# Comparing maximum zone-centre phonon frequency without LO shift and Poisson's ratio across crystals that contain bismuth

The table lists 17 crystals that contain bismuth together with their maximum zone-centre phonon frequency without LO shift and Poisson's ratio. All values were calculated with PET-OMAD-S in UPET.

| crystal | structure | max. phonon at Γ, no LO shift (cm⁻¹) | Poisson's ratio |
|---|---|---|---|
| Sr6BiSbN2 | Fm-3m | 412.34 | 0.17 |
| K5Ca2Bi3 | I4/mmm | 167.59 | 0.25 |
| KCdBi | P4/nmm | 126.98 | 0.26 |
| CsBiTe2 | R-3m | 121.82 | 0.28 |
| TlBiTeSe | R3m | 126.01 | 0.28 |
| MgCuBi | half-Heusler | 192.54 | 0.28 |
| ZnSiBiAs | R3m | 404.62 | 0.30 |
| TaNbBiAs | Imm2 | 260.97 | 0.31 |
| Sr2CaBi2 | P-3m1 | 133.75 | 0.31 |
| K2AuBi | Cmcm | 154.07 | 0.31 |
| NbZn2BiN4 | Pm | 864.58 | 0.32 |
| Cu2BiSb | P-6m2 | 210.71 | 0.33 |
| LaAuBiSb | Pmm2 | 138.13 | 0.33 |
| NbFeBi | half-Heusler | 247.65 | 0.33 |
| TaNbBi2 | Cm | 213.19 | 0.34 |
| Pt6BiSb | I4mm | 162.67 | 0.38 |
| NaBi2 | cubic Laves | 115.60 | 0.39 |

We find no clear trend connecting Poisson's ratio and maximum zone-centre phonon frequency without LO shift for these crystals. NaBi2 has the highest Poisson's ratio in the table, 0.39. At the other end, Sr6BiSbN2 has the lowest Poisson's ratio, 0.17. Calculations of this kind do not show whether all of these crystals can be made. Some of them exist only on paper.